# Table of effective electron mass and minimum direct gap, crystals that contain antimony

Calculations with RPBE in SIESTA 5.4.2 gave the effective electron mass and minimum direct gap shown here. The set covers 7 crystals that contain antimony. The input structures had been relaxed with PBEsol first. Mean atomic mass comes from the formula, not from the calculations.

```
crystal       structure  electron mass (mₑ)  mean atomic mass (u)  minimum direct gap (eV)
TaV2SbO10            P4                 1.2                 40.33                     2.11
Li2TaSbO6            R3                 0.7                 41.26                     3.49
Li2BiSbO6            R3                 0.5                 44.06                     1.94
Al6Sb3As2P           Pm                 0.2                 59.00                     0.70
Al4Ga4Sb3As5         Pm                 0.1                 70.42                     0.41
In5SbP4             I-4                 0.1                 81.98                     0.65
KAg2SbTe4         I-42m                 0.5                110.87                     0.42
```

Group 1: the 3 crystals that contain oxygen, mean effective electron mass 0.8 mₑ. Group 2: all others, mean effective electron mass 0.2 mₑ. A larger effective electron mass usually goes with a larger minimum direct gap in this table. Compare KAg2SbTe4 and Al6Sb3As2P. KAg2SbTe4 has the larger effective electron mass, 0.5 mₑ against 0.2 mₑ. Its minimum direct gap, 0.42 eV, is still smaller than the 0.70 eV of Al6Sb3As2P.

Calculations like these do not tell whether a crystal can actually be made. Several of the crystals here exist only on paper.